Computed formation energy and mean nearest-neighbour distance of selected crystals that contain cobalt

We calculated the formation energy and mean nearest-neighbour distance of 7 crystals that contain cobalt with PBEsol, using VASP 6.6.1. The results are collected in the table.

| crystal | structure | formation energy (eV/atom) | mean nearest-neighbour distance (Å) |
|---|---|---|---|
| CoNiSiGe | Pmc2_1 | -0.48 | 2.28 |
| TaCo4Ni3Si4 | Pm | -0.49 | 2.32 |
| Li2Co3SbO8 | R-3m | -1.52 | 1.92 |
| CoNiCuPt | Pmmm | 0.01 | 2.56 |
| CdFeCoPb | P4mm | 0.52 | 2.73 |
| LaCoNi4 | Cmmm | -0.20 | 2.48 |
| CoNiPd2 | P3m1 | 0.07 | 2.50 |

Crystals with a higher formation energy mostly have a larger mean nearest-neighbour distance as well. The tendency does not hold for CoNiSiGe and TaCo4Ni3Si4. With -0.48 eV/atom against -0.49 eV/atom, CoNiSiGe has the higher formation energy, but with 2.28 Å against 2.32 Å, its mean nearest-neighbour distance is smaller.